The following table contains calculated values of maximum zone-centre phonon frequency without LO shift, elastic constant C33 and elastic constant C13 for 10 crystals of space group P4/mmm. The calculations were carried out in MACE with MACE-MPA-0.

| crystal | max. phonon at Γ, no LO shift (cm⁻¹) | C33 (GPa) | C13 (GPa) |
|---|---|---|---|
| BaSnSeO2 | 320.7 | 129.76 | 26.26 |
| FeCo6Pt | 211.9 | 256.68 | 153.02 |
| NaPb | 149.3 | 27.80 | 17.31 |
| TaNbC2 | 538.1 | 707.58 | 185.21 |
| Ti2MnPbO6 | 749.1 | 285.69 | 115.98 |
| SrHfAl2O6 | 826.8 | 349.92 | 104.03 |
| ZnInPt6 | 173.8 | 235.30 | 166.13 |
| Ba4Hf5PbO15 | 740.3 | 304.59 | 91.69 |
| InFeCo2 | 212.7 | 159.60 | 121.19 |
| V6PdPt | 246.0 | 237.47 | 182.40 |

As a rule, crystals with a higher elastic constant C33 are seen to have a higher maximum zone-centre phonon frequency without LO shift as well, although there are exceptions. An exception to this tendency is formed by FeCo6Pt and BaSnSeO2. The elastic constant C33 of FeCo6Pt is higher (256.68 GPa against 129.76 GPa), yet its maximum zone-centre phonon frequency without LO shift (211.9 cm⁻¹) is lower than that of BaSnSeO2 (320.7 cm⁻¹). A further exception is found for TaNbC2 and Ti2MnPbO6. The higher elastic constant C33 is held by TaNbC2 (707.58 GPa against 285.69 GPa), yet its maximum zone-centre phonon frequency without LO shift is lower: 538.1 cm⁻¹ compared with 749.1 cm⁻¹ for Ti2MnPbO6. The lowest maximum zone-centre phonon frequency without LO shift in this set, 149.3 cm⁻¹, belongs to NaPb, and the highest maximum zone-centre phonon frequency without LO shift, 826.8 cm⁻¹, belongs to SrHfAl2O6. If only the 4 crystals that contain oxygen are considered, a mean maximum zone-centre phonon frequency without LO shift of 659.2 cm⁻¹ is obtained, compared with 255.3 cm⁻¹ for the remaining crystals. These results do not indicate whether each crystal can be made. Some of the crystals have so far been described only on paper.